Computed density and volume per atom for crystals that contain tungsten

Using SevenNet 0.13.0, I obtained the density and volume per atom of 18 crystals that contain tungsten at the SevenNet-0+D3(BJ) level. These calculated values are listed in the table. I obtained the mean atomic mass from the chemical formula alone, not from the calculations.

```
crystal	structure	density (g/cm³)	mean atomic mass (u)	volume per atom (Å³)
WMoS4	Pmma	6.6	68	17.208
W3MoS8	P-6m2	7.2	75	17.260
WTeSe	P6_3mc	9.6	130	22.477
W3MoS8	R3m	7.2	75	17.328
W2Mo2TeSe7	P3m1	8.3	103	20.711
ZrCuWO6	P4_2nm	6.7	48	11.924
W2TeSe2S	P3m1	9.3	114	20.492
WMoS4	C2/m	6.6	68	17.201
BaWS4	I4_1/a	4.5	75	27.461
WSeS	P-6m2	8.7	98	18.776
WSeS	P-3m1	8.7	98	18.839
WSiO5	I4mm	4.6	42	15.061
WSeS	Cm	8.7	98	18.810
WTeSe	R3m	9.6	130	22.484
WMoSe4	Pmma	8.2	99	20.088
AlGaWO6	P-42_1m	6.8	42	10.256
WMoSe4	Pm	8.2	99	20.084
WMoSeS3	Cm	7.1	76	17.816
```

With mean atomic masses of 75 u and 76 u, BaWS4 and WMoSeS3 are almost alike in this respect. Their densities, however, are distinctly different: 4.5 g/cm³ and 7.1 g/cm³. The mean atomic mass and the density broadly go together in this table. A higher mean atomic mass usually comes with a higher density. This does not hold for BaWS4 and AlGaWO6. Although BaWS4 has the higher mean atomic mass (75 u against 42 u), its density (4.5 g/cm³) is lower than that of AlGaWO6 (6.8 g/cm³). That BaWS4 is less dense than AlGaWO6 even though its atoms are heavier is explained by the space they occupy, 27.461 Å³ per atom compared with 10.256 Å³ for AlGaWO6. Splitting the table, the 10 crystals that contain selenium average 8.6 g/cm³ in density, while the others average 6.3 g/cm³.